**Crystals that contain palladium: formation energy and mean nearest-neighbour distance**

This table contains calculated values of formation energy and mean nearest-neighbour distance for 15 crystals that contain palladium. All calculations were done in VASP 6.6.1 using SCAN.

| crystal | formation energy (eV/atom) | mean nearest-neighbour distance (Å) |
|---|---|---|
| AuPdSn8 (C222) | −0.1300 | 2.80 |
| PdSn4 (Ccce) | −0.2029 | 2.78 |
| ThPdSn (half-Heusler) | −1.0321 | 2.92 |
| PdIrGe (P4/nmm) | −0.2922 | 2.40 |
| PdS (P4_2/mmc) | −0.5059 | 2.32 |
| Al3Pd2 (P-3m1) | −0.9591 | 2.52 |
| BaPd2GeP (P4mm) | −0.7656 | 2.70 |
| Zr2PdSb3 (P-4m2) | −0.6749 | 2.90 |
| YPdBi (half-Heusler) | −1.1311 | 2.88 |
| AuPdGe2 (Pmn2_1) | −0.2598 | 2.55 |
| K2PdO2 (Immm) | −1.2465 | 2.27 |
| AlPd (CsCl type) | −1.0451 | 2.63 |
| PdPt3Si3Ge (Pm) | −0.7260 | 2.41 |
| Au3Pd4Sn2 (P-3m1) | −0.0614 | 2.67 |
| PdPtTe2 (P-3m1) | −0.3832 | 2.77 |

The mean nearest-neighbour distance is largest for ThPdSn (2.92 Å) and smallest for K2PdO2 (2.27 Å). A clear trend of the formation energy with the mean nearest-neighbour distance is not found for these crystals.